For 12 crystals that contain indium, minimum direct gaps were calculated with HSE06, using VASP 6.6.1. The results are collected below. The geometries come from a prior relaxation with PBE. Unlike the other values, the mean atomic mass comes directly from the formula.

```
crystal            minimum direct gap (eV)  mean atomic mass (u)
GaIn2P3 (Imm2)                         1.5                  65.4
AlGaIn2As4 (Pmm2)                      0.8                  78.3
LiInTe2 (P3m1)                         0.6                  94.2
GaInO3 (R-3)                           3.3                  46.5
Ga3InB4O12 (R32)                       4.4                  28.0
AlIn3N4 (R3m)                          1.0                  53.4
GaIn2As3 (P3m1)                        0.2                  87.4
InAlN2 (R3m)                           1.8                  42.5
Al2GaInN4 (P3m1)                       2.3                  36.8
ScZnInC2 (P-4m2)                       1.3                  49.8
Sc3InO6 (R3)                           5.4                  34.6
GaIn4AsP4 (Imm2)                       1.1                  72.8
```

The minimum direct gap ranges from 0.2 eV for GaIn2As3 to 5.4 eV for Sc3InO6. Most crystals with a higher mean atomic mass have a smaller minimum direct gap, with some exceptions. The trend does not always hold. GaIn2P3 has a higher mean atomic mass than AlIn3N4 (65.4 u against 53.4 u), yet its minimum direct gap is larger: 1.5 eV compared with 1.0 eV.